# Table of band gaps: crystals that contain hafnium

For 9 crystals that contain hafnium, the band gaps were calculated with TPSS using VASP, and the table gives the results. The geometries used here were relaxed with LDA in an earlier step. No calculation enters the mean atomic mass, which the formula alone fixes.

```
crystal             band gap (eV)  mean atomic mass (u)
Hf2GeSnO8 (Immm)             2.34                    56
Hf4CdSnC2 (P-6m2)            0.00                   121
HfSnO4 (Cmmm)                2.70                    60
Hf3SnSe8 (C2/m)              0.00                   107
HfWO5 (Pmn2_1)               0.70                    63
HfTiPb2O6 (Pmm2)             2.32                    74
Hf3TiSe8 (C2/m)              0.00                   101
Hf2Be2AlSb (P-6m2)           0.00                    87
Li2HfMoO6 (R-3)              2.28                    38
```

As the band gap increases, the mean atomic mass mostly decreases. Compare HfSnO4 with Li2HfMoO6: the band gap is 2.70 eV against 2.28 eV, while the mean atomic mass is 60 u against 38 u, so HfSnO4 has the higher mean atomic mass despite the larger band gap.